Values of gap between filled and empty levels, outward shift of the neighbours and maximum shift of a host atom for 6 point defects in crystals that contain antimony are given below. They were calculated with CP2K at the PBE+D3(BJ) level.

```
crystal     crystal structure                                                                defect  gap between filled and empty levels (eV)  mean outward shift of neighbours (Å)  max. shift of a host atom (Å)
InSb              zinc blende                                   In-on-Sb antisite, cell of 32 atoms                                      0.00                                   0.0                           0.05
LiSbTe2                  R-3m  Li vacancy, −1% biaxial strain in the (0001) plane, cell of 27 atoms                                      0.00                                   0.0                           0.11
Ga5SbAs4                   Cm                     As-on-Ga antisite (site 5 of 5), cell of 30 atoms                                      0.42                                   0.1                           0.14
GaIn2SbAs2               P3m1                                   As-on-Sb antisite, cell of 24 atoms                                      0.00                                  −0.1                           0.15
AlInSbP                  Pmm2                                    P-on-Al antisite, cell of 32 atoms                                      0.28                                   0.0                           0.24
Sb4Se3S3                   Pm                            Se vacancy (site 2 of 6), cell of 39 atoms                                      0.67                                  −0.1                           0.32
```

Crystals with a larger gap between filled and empty levels mostly have a larger maximum shift of a host atom as well. The tendency does not hold for the As-on-Ga antisite in Ga5SbAs4 and the As-on-Sb antisite in GaIn2SbAs2. Here the As-on-Ga antisite in Ga5SbAs4 has the larger gap between filled and empty levels, 0.42 eV against 0.00 eV, but a smaller maximum shift of a host atom, 0.14 Å against 0.15 Å. The 3 crystals that contain indium have a mean gap between filled and empty levels of 0.09 eV. The others have a mean of 0.36 eV.